Each row below is one of 6 films that contain phosphorus, with its mean nearest-neighbour distance, band gap and surface energy as calculated by SIESTA using RPBE.

```json
[
  {"crystal": "ZnP2O6(001)", "crystal structure": "C2/c", "film": "9.5 Å", "mean nearest-neighbour distance (Å)": 1.5952, "band gap (eV)": 2.63, "surface energy (J/m²)": 0.88},
  {"crystal": "Al2PN(11-20)", "crystal structure": "R3m", "film": "5.2 Å", "mean nearest-neighbour distance (Å)": 1.9957, "band gap (eV)": 0.80, "surface energy (J/m²)": 0.75},
  {"crystal": "In3AsP2(010)", "crystal structure": "Imm2", "film": "6.4 Å", "mean nearest-neighbour distance (Å)": 2.6239, "band gap (eV)": 0.73, "surface energy (J/m²)": 0.53},
  {"crystal": "GaAlP2(11-20)", "crystal structure": "R3m", "film": "5.8 Å", "mean nearest-neighbour distance (Å)": 2.3834, "band gap (eV)": 0.62, "surface energy (J/m²)": 0.80},
  {"crystal": "Ga3SbP2(010)", "crystal structure": "Imm2", "film": "6.1 Å", "mean nearest-neighbour distance (Å)": 2.4701, "band gap (eV)": 0.00, "surface energy (J/m²)": 0.65},
  {"crystal": "InBP2(11-20)", "crystal structure": "R3m", "film": "5.5 Å", "mean nearest-neighbour distance (Å)": 2.1122, "band gap (eV)": 0.00, "surface energy (J/m²)": 0.01}
]
```

There is a general trend in the table for the band gap to be larger where the surface energy is higher. The trend does not hold for GaAlP2(11-20) and Al2PN(11-20). GaAlP2(11-20) has a higher surface energy than Al2PN(11-20) (0.80 J/m² and 0.75 J/m²). Its band gap of 0.62 eV is still smaller than the 0.80 eV of Al2PN(11-20).